# Lattice parameter a and density of crystals of space group P-3m1 that contain nitrogen

Each row is one of 8 crystals of space group P-3m1 that contain nitrogen. The lattice parameter a and density come from calculations with r2SCAN+D3(BJ). The program was the unnamed code.

```
crystal   a (Å)  density (g/cm³)
MgZn2N2  3.2957            5.688
WMoN2    2.8289           12.891
Sc2VN3   3.0590            4.994
ZrMoN2   2.9523            8.152
Zr3CN2   3.2666            7.066
Sc2InN3  3.2204            5.856
Ti3CN2   3.0029            5.311
Hf3CN2   3.2239           13.492
```

The lattice parameter a ranges from 2.8289 Å for WMoN2 to 3.2957 Å for MgZn2N2. These crystals show no clear relation between density and lattice parameter a. Here one element is replaced down its group: Ti3CN2 3.0029 Å, Zr3CN2 3.2666 Å, Hf3CN2 3.2239 Å. The lattice parameter a shows no steady rise or fall.